## A comparison of lattice parameter a and Poisson's ratio in crystals of space group Fm-3m that contain oxygen

Calculations with MACE-MPA-0 in MACE provided the lattice parameter a and Poisson's ratio of 10 crystals of space group Fm-3m that contain oxygen, which are presented in the following table.

| crystal | a (Å) | Poisson's ratio |
|---|---|---|
| KZr2AlO6 | 8.37 | 0.321 |
| Sr2RuSnO6 | 8.11 | 0.292 |
| KHf2AlO6 | 8.25 | 0.300 |
| Ba2NbBiO6 | 8.72 | 0.350 |
| La2AlRuO6 | 7.80 | 0.358 |
| SrNb2PbO6 | 8.21 | 0.351 |
| KYHf2O6 | 8.21 | 0.273 |
| SrZr2PbO6 | 8.41 | 0.281 |
| Ba2AlRuO6 | 7.98 | 0.280 |
| Ba2ZrRuO6 | 8.30 | 0.285 |

The highest Poisson's ratio in the table belongs to La2AlRuO6, with 0.358. At the other end of the range lies KYHf2O6, with 0.273. The data do not indicate a systematic dependence of the Poisson's ratio on the lattice parameter a.